# Crystals of space group P-3m1: heat capacity at 300 K, Young's modulus and Grüneisen parameter

For 8 crystals of space group P-3m1, the heat capacity at 300 K, Young's modulus and Grüneisen parameter were calculated with PET-OMAD-S, using UPET. The results are gathered in the table below.

| crystal | isobaric heat capacity at 300 K (J/(K·mol of atoms)) | Young's modulus (GPa) | Grüneisen parameter at 300 K |
|---|---|---|---|
| SnPb2SeS2 | 26 | 64.91 | 2.657 |
| CuPdSb2 | 25 | 80.52 | 1.991 |
| ScAl2Ni3 | 23 | 143.66 | 1.944 |
| Al3Ni2 | 22 | 215.05 | 1.616 |
| Be2AlRh3 | 22 | 253.83 | 1.831 |
| Sc2GaN3 | 20 | 267.76 | 2.034 |
| Ti3Ru2Os | 23 | 278.35 | 1.794 |
| TiTaN2 | 20 | 416.52 | 1.738 |

The Young's modulus of TiTaN2, 416.52 GPa, is the highest in the table, while that of SnPb2SeS2, 64.91 GPa, is the lowest. If we compare the heat capacity at 300 K with the Young's modulus, we see a general tendency for a higher heat capacity at 300 K to come with a lower Young's modulus. We should not read too much into this tendency. For Ti3Ru2Os the heat capacity at 300 K is 23 J/(K·mol of atoms) and for Al3Ni2 it is 22 J/(K·mol of atoms), so Ti3Ru2Os has the higher heat capacity at 300 K. Its Young's modulus, however, is higher, at 278.35 GPa against 215.05 GPa.